Below are layer spacing and mean nearest-neighbour distance for 7 sheets that contain manganese. The values come from PET-OMat-S+D3(BJ) calculations run in UPET.

```
crystal                      form  layer spacing (Å)  mean nearest-neighbour distance (Å)
MnC2O6                   2 layers               4.90                                 1.36
MgMn2O8                  3 layers               5.74                                 1.64
MnS2                     2 layers               5.76                                 2.23
MnReS4                   2 layers               5.88                                 2.28
MnBi2Te2Se2              2 layers              13.18                                 2.87
MnBiSbTe4                2 layers              13.39                                 2.95
MnBi2Te4     parallel, Te over Bi              13.77                                 2.97
```

Sorted by mean nearest-neighbour distance, the crystals stand in exactly the same order as sorted by layer spacing.